**Calculated volume per atom and density for crystals that contain cobalt**

For this exercise we calculated the volume per atom and density of 13 crystals that contain cobalt with EAM, using LAMMPS, and collected the results in the table. The column with the mean atomic mass comes straight from the formula, not from the calculations.

| crystal | mean atomic mass (u) | volume per atom (Å³) | density (g/cm³) |
|---|---|---|---|
| Al5CoNi4 (P4/mmm) | 43 | 11.426 | 6.229 |
| Fe8Co7Pt (P4/mmm) | 66 | 11.443 | 9.563 |
| Co3Cu5 (P2/m) | 62 | 11.539 | 8.896 |
| Fe3Co (Cmmm) | 57 | 11.547 | 8.142 |
| FeCoNi4Pt2 (Pmmm) | 92 | 11.579 | 13.261 |
| FeCoNiPt (P2/m) | 92 | 11.583 | 13.209 |
| Co3Ni2Pt3 (Pmm2) | 110 | 12.229 | 14.927 |
| CoPt (CsCl type) | 127 | 12.428 | 16.970 |
| TiTa2Co9 (P-3m1) | 78 | 12.463 | 10.439 |
| CoPt (Pmma) | 127 | 12.717 | 16.584 |
| Co5Ag2 (R-3m) | 73 | 13.058 | 9.272 |
| Co2NiPt5 (I4/mmm) | 144 | 13.380 | 17.871 |
| CoAu (R-3m) | 128 | 14.154 | 15.011 |

Compare the mean atomic mass with the volume per atom: where one is higher, the other is usually larger too. The tendency does not hold for Co3Ni2Pt3 and Co5Ag2. The mean atomic mass of Co3Ni2Pt3 is higher, 110 u against 73 u, but its volume per atom, 12.229 Å³, is smaller than that of Co5Ag2, 13.058 Å³. Compare also Fe8Co7Pt with Fe3Co. With 66 u against 57 u, Fe8Co7Pt has the higher mean atomic mass, while its volume per atom is smaller: 11.443 Å³ for Fe8Co7Pt and 11.547 Å³ for Fe3Co. Of the crystals in the table, CoAu has the largest volume per atom, 14.154 Å³, and Al5CoNi4 has the smallest, 11.426 Å³.